Crystals that contain tellurium and their calculated elastic constant C13 and electronic permittivity

We calculated the elastic constant C13 and electronic permittivity of 17 crystals that contain tellurium with PBE, using VASP, and the results are collected in the following table.

\begin{tabular}{lrr}
\hline
crystal & C13 (GPa) & electronic relative permittivity \\
\hline
CsLiTeO4 (I-4) & 13 & 2.60 \\
MgZnTe2 (P3m1) & 23 & 7.04 \\
MgTe (wurtzite) & 23 & 5.48 \\
Ba2TeO (R-3m) & 27 & 5.99 \\
Mg4TeSe2S (P3m1) & 31 & 4.79 \\
La2CdP2Te (P-6m2) & 33 & 8.51 \\
Mg3Te2Se (P3m1) & 24 & 5.29 \\
Mg6TeSe5 (P3m1) & 30 & 4.83 \\
Mg4Te3Se (P3m1) & 25 & 5.34 \\
HgWTeO6 (P-42\_1m) & 19 & 5.00 \\
Be2TeS (P-4m2) & 45 & 6.52 \\
Mg5Te2SeS2 (I-4m2) & 38 & 4.89 \\
LiNbTeO6 (R3) & 74 & 5.27 \\
B2TeS2 (I4\_1md) & 25 & 8.28 \\
La2ZnP2Te (P-6m2) & 34 & 8.23 \\
Mg4Te3S (P-4m2) & 33 & 5.28 \\
Li2SnTeO6 (R3) & 81 & 4.44 \\
\hline
\end{tabular}

A comparison of the elastic constant C13 with the electronic permittivity reveals no clear trend for the crystals listed. The electronic permittivity is highest for La2CdP2Te (8.51) and lowest for CsLiTeO4 (2.60). For the 3 crystals that contain lithium, the mean electronic permittivity amounts to 4.10. The remaining crystals average 6.11.